**Reading a table of point defects in crystals that contain oxygen: gap between filled and empty levels and defect formation energy**

We begin with a table of 17 point defects in crystals that contain oxygen, giving the gap between filled and empty levels and defect formation energy of each as calculated with r2SCAN in the program VASP.

```
crystal    crystal structure                                               defect  gap between filled and empty levels (eV)  defect formation energy (eV)
ScHfTaO6              P4_2nm                         Ta vacancy, cell of 35 atoms                                       0.7                        18.984
Sc3GaO6                  R-3           Sc vacancy (site 2 of 2), cell of 39 atoms                                       0.6                        13.048
LaYGeO5                   Pc           Ge vacancy (site 1 of 2), cell of 31 atoms                                       0.9                         9.552
LaYO3                   P3m1           O vacancy (12-fold site), cell of 29 atoms                                       1.1                         6.762
Sc4S3O3                  R32                          O vacancy, cell of 29 atoms                                       0.5                         6.599
ThSiO4              I4_1/amd                          O vacancy, cell of 35 atoms                                       3.2                         6.365
Ta2O5                   Pbam            O vacancy (site 1 of 3), cell of 27 atoms                                       0.5                         6.263
Ta3NbN4O4                 Cm            O vacancy (site 4 of 4), cell of 35 atoms                                       0.4                         6.080
MgZn5O6                 C222           Zn vacancy (site 2 of 3), cell of 23 atoms                                       0.0                         6.027
HfGe2SnO8               Cmm2            O vacancy (site 4 of 4), cell of 23 atoms                                       1.7                         4.585
ZnCdO2                   R3m  O vacancy (next to 1 Cd and 3 Zn), cell of 27 atoms                                       1.1                         3.528
Mg4ZnO5                 R-3m    Zn-on-Mg antisite (site 2 of 2), cell of 40 atoms                                       4.1                         2.937
MgZn2O3               P6_3mc                  Zn-on-Mg antisite, cell of 48 atoms                                       1.8                         2.519
Ba2TaBiO6                R-3                     O interstitial, cell of 41 atoms                                       3.1                         0.770
Mg2Zn5O7                 R3m                    Li interstitial, cell of 43 atoms                                       0.0                        -0.175
MgZnCd2O4                 Pm    Zn-on-Cd antisite (site 2 of 2), cell of 32 atoms                                       1.0                        -0.825
MgZn4CdO6               P3m1    Mg-on-Zn antisite (site 4 of 4), cell of 36 atoms                                       0.7                        -2.538
```

- No crystal in the table exceeds the defect formation energy of the Ta vacancy in ScHfTaO6, which is 18.984 eV, and none falls below that of the Mg-on-Zn antisite in MgZn4CdO6, which is -2.538 eV.
- Knowing the gap between filled and empty levels of a crystal in this table tells us little about its defect formation energy.
- Taking the 3 crystals that contain scandium on their own, we find a mean defect formation energy of 12.877 eV. For the remainder the mean is 3.704 eV.

All defects are taken as neutral, with energies referred to atoms exchanged with the pure elements.